### Distance to the site's neighbours and maximum gap near the Fermi level of point defects in crystals that contain sulfur

We run LDA calculations in CP2K on 9 point defects in crystals that contain sulfur and collect their distance to the site's neighbours and maximum gap near the Fermi level in the table below.

```
crystal     crystal structure                                             defect  mean distance to neighbours (Å)  max. gap near the Fermi level (eV)
GeS2                        –                                    12.5% In, sheet                             2.45                                 1.5
Ga2SeS                    R3m                                           12.5% Cd                             2.50                                 0.5
ZnS                    P6_3mc                         Sn-doped, cell of 32 atoms                             2.65                                 0.7
Pb4SeS3                  Cmmm  6.25% Al, +1.5% biaxial strain in the (001) plane                             2.64                                 0.3
ZnAl2S4                   I-4                                             25% Ge                             2.37                                 1.4
InSbTe2S                  R3m                         Br-doped, cell of 35 atoms                             3.06                                 0.3
GaS                      R-3m                         Bi-doped, cell of 52 atoms                             2.60                                 1.0
Cd3SeS2                Cmc2_1                                           5.56% Al                             2.35                                 0.8
GeSb2Te2S2                R3m                         Pb-doped, cell of 28 atoms                             2.97                                 0.3
```

The table shows a clear tendency. Crystals whose distance to the site's neighbours is larger mostly have a maximum gap near the Fermi level that is smaller. Compare GeS2 with 12.5% In with Cd3SeS2 with 5.56% Al. With 2.45 Å against 2.35 Å, GeS2 with 12.5% In has the larger distance to the site's neighbours, yet its maximum gap near the Fermi level of 1.5 eV comes out larger than the 0.8 eV we find for Cd3SeS2 with 5.56% Al. ZnAl2S4 with 25% Ge and Cd3SeS2 with 5.56% Al have almost the same distance to the site's neighbours, 2.37 Å and 2.35 Å, but their maximum gap near the Fermi level differs clearly: 1.4 eV against 0.8 eV.